Calculations with LDA, run in ABINIT, provide the minimum direct gaps of the 13 crystals that contain oxygen listed below. Before the calculations, the structures were relaxed with PBE+D3(BJ). The mean atomic mass is not a result of the calculations but follows directly from the chemical formula.

```json
[
  {"crystal": "BiClO", "structure": "P4/nmm", "minimum direct gap (eV)": 2.8, "mean atomic mass (u)": 86.8},
  {"crystal": "PtSO", "structure": "R3m", "minimum direct gap (eV)": 1.2, "mean atomic mass (u)": 81.0},
  {"crystal": "WO2", "structure": "R3m", "minimum direct gap (eV)": 1.4, "mean atomic mass (u)": 71.9},
  {"crystal": "SnO", "structure": "Pmn2_1", "minimum direct gap (eV)": 1.8, "mean atomic mass (u)": 67.4},
  {"crystal": "WMoO4", "structure": "Cm", "minimum direct gap (eV)": 1.3, "mean atomic mass (u)": 57.3},
  {"crystal": "ZnSnO2", "structure": "P4mm", "minimum direct gap (eV)": 1.8, "mean atomic mass (u)": 54.0},
  {"crystal": "PdSO", "structure": "R3m", "minimum direct gap (eV)": 0.7, "mean atomic mass (u)": 51.5},
  {"crystal": "MgSnO2", "structure": "P4mm", "minimum direct gap (eV)": 1.9, "mean atomic mass (u)": 43.8},
  {"crystal": "MoSnTeO8", "structure": "P3m1", "minimum direct gap (eV)": 1.4, "mean atomic mass (u)": 42.8},
  {"crystal": "ZrMoTeO8", "structure": "P3m1", "minimum direct gap (eV)": 3.0, "mean atomic mass (u)": 40.3},
  {"crystal": "Ti2CO2", "structure": "I-4m2", "minimum direct gap (eV)": 0.8, "mean atomic mass (u)": 27.9},
  {"crystal": "V2O5", "structure": "P-1", "minimum direct gap (eV)": 1.9, "mean atomic mass (u)": 26.0},
  {"crystal": "Si2CO2", "structure": "I-4m2", "minimum direct gap (eV)": 2.7, "mean atomic mass (u)": 20.0}
]
```

The extremes of the minimum direct gap in this set are ZrMoTeO8, at 3.0 eV, and PdSO, at 0.7 eV, the former being the largest and the latter the smallest. The values of the minimum direct gap and the mean atomic mass vary independently of each other in this table, as far as can be seen.